You'll find 11 crystals of three elements listed below together with their maximum atomic spin moment and elastic constant C11, each calculated with PBEsol using the unnamed code.

| crystal | max. spin moment of an atom (μB) | C11 (GPa) |
|---|---|---|
| HfVGe2 (P4/mmm) | 0.566 | 161.71 |
| In2CuO4 (spinel) | 0.594 | 178.59 |
| Ti2Co3Ir3 (R-3m) | 0.631 | 529.71 |
| Li3CrS4 (P-43m) | 0.875 | 31.12 |
| Ni3SeO6 (R3) | 1.540 | 328.75 |
| ThMn2Ge2 (I4/mmm) | 1.883 | 201.60 |
| FeCo8Ni3 (P-31m) | 2.421 | 398.43 |
| SrMnF6 (Fm-3m) | 2.474 | 137.31 |
| Cr2CdS4 (spinel) | 2.658 | 121.68 |
| VFeRu2 (Heusler) | 2.914 | 360.19 |
| Mn3AlIr4 (Im-3m) | 3.306 | 297.47 |

The maximum atomic spin moment ranges from 0.566 μB for HfVGe2 up to 3.306 μB for Mn3AlIr4. The maximum atomic spin moment does not follow the elastic constant C11 in any clear way in this set. The 3 crystals that contain manganese have a mean maximum atomic spin moment of 2.554 μB, compared with 1.525 μB for the rest.